# Crystals that contain caesium and their minimum direct gaps

The following table gathers calculated minimum direct gaps for 11 crystals that contain caesium. The calculations were performed in VASP at the HSE03 level. All structures had been relaxed beforehand at the r2SCAN level. The mean atomic mass requires no calculation, being determined by the composition.

| crystal | mean atomic mass (u) | minimum direct gap (eV) |
|---|---|---|
| CsMgF3 (cubic perovskite) | 42.84 | 8.8 |
| CsCaF3 (cubic perovskite) | 46.00 | 8.9 |
| CsZnF3 (cubic perovskite) | 51.06 | 6.4 |
| CsMgCl3 (P6_3/mmc) | 52.71 | 6.4 |
| CsCdF3 (cubic perovskite) | 60.46 | 6.4 |
| CsCu2Br3 (Cmcm) | 83.29 | 2.8 |
| CsScSe2 (R-3m) | 83.95 | 2.7 |
| CsYSe2 (R-3m) | 94.94 | 3.2 |
| CsLaSe2 (R-3m) | 107.44 | 3.1 |
| Cs2SnI4BrCl (I4mm) | 111.94 | 1.1 |
| Cs2PdI6 (I4/mmm) | 125.96 | 1.4 |

Of the crystals in the table, CsCaF3 has the largest minimum direct gap, at 8.9 eV, and Cs2SnI4BrCl the smallest, at 1.1 eV. On the whole, crystals with a larger minimum direct gap have a lower mean atomic mass, though the tendency is not without exceptions. The tendency does not hold for CsYSe2 and CsCu2Br3. Although the minimum direct gap of CsYSe2 is larger (3.2 eV as against 2.8 eV), its mean atomic mass of 94.94 u is higher than the 83.29 u of CsCu2Br3. No monotonic trend in minimum direct gap is seen in the series CsScSe2 2.7 eV, CsYSe2 3.2 eV, CsLaSe2 3.1 eV, although only one element changes, moving down its group. Those crystals that contain fluorine, 4 in number, average 7.6 eV in minimum direct gap, whereas the rest average 3.0 eV.